### Table of work function and surface energy for films with (100) faces

For each of 8 films with (100) faces, the following table gives the work function and surface energy as calculated with PBEsol in Quantum ESPRESSO.

\begin{tabular}{lrrrr}
\hline
crystal & crystal structure & film & work function (eV) & surface energy (J/m²) \\
\hline
TaNb(100) & Cmmm & 9.8 Å & 3.723 & 2.665 \\
PtSi(100) & Pnma & 14.0 Å & 5.068 & 1.749 \\
FeCo(100) & Cmmm & 5.6 Å & 4.250 & 2.901 \\
Al2Ru(100) & I4/mmm & 6.2 Å & 4.411 & 2.681 \\
Sc3In2N5(100) & C2/m & 13.8 Å & 5.130 & 2.449 \\
In3AsPN(100) & Imm2 & 6.0 Å & 4.706 & 0.723 \\
LaAl3Cu(100) & I4mm & 8.5 Å & 3.973 & 1.455 \\
Ni2SiGe(100) & Pmn2\_1 & 6.7 Å & 4.737 & 1.910 \\
\hline
\end{tabular}

For these entries, knowing the surface energy does not allow the work function to be judged in any clear way. The smallest work function is found for TaNb(100) (3.723 eV), the largest work function for Sc3In2N5(100) (5.130 eV).